For 12 sheets that contain tellurium I computed layer spacing, minimum direct gap and energy above the bulk at the r2SCAN+D3(BJ) level in the unnamed code. The table gives the values.

```json
[
  {"crystal": "GaTeCl", "form": "2 layers", "layer spacing (Å)": 7.257, "minimum direct gap (eV)": 2.765, "energy above the bulk (J/m²)": 0.2},
  {"crystal": "Al2GaTe3", "form": "2 layers", "layer spacing (Å)": 7.677, "minimum direct gap (eV)": 1.958, "energy above the bulk (J/m²)": 0.2},
  {"crystal": "Ga3In3TeSe5", "form": "2 layers", "layer spacing (Å)": 8.360, "minimum direct gap (eV)": 1.601, "energy above the bulk (J/m²)": 0.3},
  {"crystal": "GaInTeSe", "form": "2 layers", "layer spacing (Å)": 8.472, "minimum direct gap (eV)": 1.485, "energy above the bulk (J/m²)": 0.3},
  {"crystal": "Ga2TeSe", "form": "2 layers", "layer spacing (Å)": 8.279, "minimum direct gap (eV)": 1.389, "energy above the bulk (J/m²)": 0.3},
  {"crystal": "In2TeSe", "form": "2 layers", "layer spacing (Å)": 8.669, "minimum direct gap (eV)": 1.233, "energy above the bulk (J/m²)": 0.3},
  {"crystal": "GaInTe2", "form": "3 layers", "layer spacing (Å)": 8.762, "minimum direct gap (eV)": 1.059, "energy above the bulk (J/m²)": 0.2},
  {"crystal": "As2Te2S", "form": "2 layers", "layer spacing (Å)": 9.687, "minimum direct gap (eV)": 1.048, "energy above the bulk (J/m²)": 0.4},
  {"crystal": "ThTe3", "form": "2 layers", "layer spacing (Å)": 10.430, "minimum direct gap (eV)": 0.945, "energy above the bulk (J/m²)": 0.3},
  {"crystal": "W2TeS3", "form": "2 layers", "layer spacing (Å)": 6.596, "minimum direct gap (eV)": 0.810, "energy above the bulk (J/m²)": 0.5},
  {"crystal": "Bi2Sb2Te5Se", "form": "2 layers", "layer spacing (Å)": 10.375, "minimum direct gap (eV)": 0.717, "energy above the bulk (J/m²)": 0.3},
  {"crystal": "TiGeTe6", "form": "2 layers", "layer spacing (Å)": 6.922, "minimum direct gap (eV)": 0.521, "energy above the bulk (J/m²)": 0.4}
]
```

The largest minimum direct gap in the table belongs to GaTeCl (2.765 eV), the smallest to TiGeTe6 (0.521 eV). Sorting by minimum direct gap shows a tendency: the crystals with a larger minimum direct gap mostly have a lower energy above the bulk. Ga3In3TeSe5 and GaInTe2 are an exception. Ga3In3TeSe5 has the larger minimum direct gap (1.601 eV against 1.059 eV). Yet its energy above the bulk is higher, at 0.3 J/m² against 0.2 J/m².